For 10 crystals that contain arsenic, the table lists elastic constant C33, mean nearest-neighbour distance and shear modulus. These are calculated values, obtained with MACE-MPA-0 in MACE. Calculations of this kind can't tell us whether all of these crystals can actually be made, and some of them exist only on paper.

```
crystal,structure,C33 (GPa),mean nearest-neighbour distance (Å),shear modulus (GPa)
Al2GaSbAs2N2,P3m1,104,2.1214,13.22
Al2Ga4As5N,P3m1,134,2.3477,27.39
AlGa2AsP2,I-4m2,120,2.4022,41.58
Ga3AsP2,I-4m2,117,2.4070,41.86
Zr2Ru2AsP,P-6,307,2.5685,89.56
Ga2In5As7,R3m,98,2.6007,21.93
GaIn3As4,P3m1,109,2.6114,23.57
Ca3Cu3SbAsP,P-6,108,2.7494,27.65
BaAu4As2,R-3m,79,2.7875,9.78
Rb6BiAs,P4/mmm,14,3.7803,4.81
```

The shear modulus is highest for Zr2Ru2AsP, at 89.56 GPa, and lowest for Rb6BiAs, at 4.81 GPa. The table suggests that the shear modulus tends to be higher in crystals whose elastic constant C33 is higher, at least as a rule. Al2Ga4As5N has a higher elastic constant C33 than Ga3AsP2 (134 GPa against 117 GPa), but its shear modulus, 27.39 GPa, is lower than that of Ga3AsP2, 41.86 GPa. The mean shear modulus is 50.16 GPa for the 4 crystals that contain phosphorus and 16.78 GPa for all the others.